The table below lists the lattice parameter a and density of 7 crystals of space group F-43m, calculated with PBE+SOC in VASP.

| crystal | a (Å) | density (g/cm³) |
|---|---|---|
| TaReW2 | 6.37 | 18.855 |
| TaW2Mo | 6.40 | 16.337 |
| TaCuW2 | 6.31 | 16.164 |
| TaNbW2 | 6.47 | 15.726 |
| Na2CdPb | 7.53 | 5.699 |
| Na2CdGe | 7.08 | 4.319 |
| Na2CdSi | 6.97 | 3.661 |

At the top of the density range sits TaReW2 with 18.855 g/cm³. At the bottom is Na2CdSi with 3.661 g/cm³. By and large, density decreases as lattice parameter a increases across these crystals. Against the tendency, Na2CdPb shows a larger lattice parameter a than Na2CdSi (7.53 Å vs. 6.97 Å), while its density is higher (5.699 g/cm³ vs. 3.661 g/cm³). The 3 crystals that contain cadmium have a mean density of 4.560 g/cm³. The others average 16.771 g/cm³.